# Crystals of space group P-4m2, calculated densities of states near the Fermi level

We calculated the densities of states near the Fermi level of 7 crystals of space group P-4m2 with HSE06, using VASP. The results are collected in the table. Structure relaxation had been done in advance, with r2SCAN. The mean atomic mass needed no calculation beyond the formula.

```
crystal     DOS within 0.2 eV of the Fermi level (states/eV per atom)  mean atomic mass (u)
Ti2CuSb3                                                        0.382                  87.4
In3AgSe2N2                                                      0.104                  79.8
In3BP2N2                                                        0.060                  55.7
Ge3Pb                                                           0.040                 106.3
CdPbP2                                                          0.025                  95.4
Ge3C                                                            0.022                  57.5
Ge3Sn                                                           0.011                  84.1
```

No clear trend linked the density of states near the Fermi level to the mean atomic mass in this set of crystals. We split the table into the 3 crystals that contain germanium and the rest. Their mean densities of states near the Fermi level were 0.024 states/eV per atom and 0.143 states/eV per atom.